Using GPAW with local orbitals with PBEsol, the net spin moments per atom were calculated for 7 crystals of space group P4/mmm, and the results are collected in the table below. The mean atomic mass is included for comparison. It is found from the formula rather than from the calculations.

| crystal | net moment per atom (μB) | mean atomic mass (u) |
|---|---|---|
| Mn2GaAu | 0.0 | 94.1 |
| TiMoTe4 | 0.4 | 109.0 |
| Mn2ZnAu | 0.0 | 93.1 |
| Mn2InAu | 0.0 | 105.4 |
| Zn2Co6SeC | 0.5 | 57.5 |
| MnFeCo2 | 2.2 | 57.2 |
| Al4Co15 | 1.1 | 52.2 |

Zn2Co6SeC and MnFeCo2 are almost equal in mean atomic mass, at 57.5 u and 57.2 u, yet they differ clearly in net spin moment per atom, which is 0.5 μB for Zn2Co6SeC and 2.2 μB for MnFeCo2. Crystals with a higher mean atomic mass mostly have a smaller net spin moment per atom, although this is a tendency and not a strict rule. TiMoTe4 departs from this tendency: its mean atomic mass is higher than that of Mn2GaAu (109.0 u against 94.1 u), yet its net spin moment per atom is larger (0.4 μB against 0.0 μB). The mean net spin moment per atom is 1.3 μB for the 3 crystals that contain cobalt and 0.1 μB for the others.